# Calculated density, mean nearest-neighbour distance and elastic constant C12 of crystals with the fluorite structure

We report here the density, mean nearest-neighbour distance and elastic constant C12 of 12 crystals with the fluorite structure, each calculated with LDA in VASP.

| crystal | density (g/cm³) | mean nearest-neighbour distance (Å) | C12 (GPa) |
|---|---|---|---|
| CoCu2 | 8.086 | 2.31 | 147 |
| NiSi2 | 4.952 | 2.32 | 144 |
| TiO2 | 4.974 | 2.05 | 102 |
| HgF2 | 9.683 | 2.37 | 95 |
| CdF2 | 6.653 | 2.30 | 91 |
| PdSn2 | 8.732 | 2.77 | 83 |
| SnO2 | 7.782 | 2.19 | 69 |
| AgSn2 | 7.917 | 2.87 | 63 |
| HgSn2 | 8.849 | 2.99 | 54 |
| GaSn2 | 6.665 | 2.92 | 50 |
| BaCl2 | 3.759 | 3.10 | 27 |
| SrCl2 | 3.330 | 2.95 | 26 |

Of all entries, CoCu2 has the highest elastic constant C12 (147 GPa) and SrCl2 the lowest (26 GPa). Across the table, elastic constant C12 and mean nearest-neighbour distance broadly move in opposite directions. For NiSi2 and SnO2, the trend does not hold: the elastic constant C12 is 144 GPa for NiSi2 and 69 GPa for SnO2, whereas the mean nearest-neighbour distance is 2.32 Å and 2.19 Å, respectively, so the mean nearest-neighbour distance of NiSi2 is larger.